## Table of minimum direct gaps for crystals that contain bismuth

Using VASP with r2SCAN, minimum direct gaps were computed for 8 crystals that contain bismuth, and these values make up the table below. Structural relaxation was not part of these runs: it had been done before with PBE. Only the mean atomic mass was obtained without calculation, simply from the formula.

```
crystal,minimum direct gap (eV),mean atomic mass (u)
Bi4AsBrO4 (C2/m),0.562,105
Mn2BiI (P-6m2),0.946,111
NaBiS2 (Fdd2),1.583,74
NaBiO2 (P4mm),1.788,66
CdBiS2Br (C2/m),2.092,93
TaPb2BiO6 (Pmm2),2.129,90
Ti3Bi4O12 (I4/mmm),2.576,62
ScAl2BiO6 (R3),3.482,40
```

As a rule, though not without exceptions, a larger minimum direct gap goes with a lower mean atomic mass in this table. Compare CdBiS2Br with NaBiS2. With 2.092 eV against 1.583 eV, CdBiS2Br has the larger minimum direct gap, and still its mean atomic mass is higher: 93 u against 74 u. At the top of the range stands ScAl2BiO6, with a minimum direct gap of 3.482 eV. At the bottom stands Bi4AsBrO4, with 0.562 eV.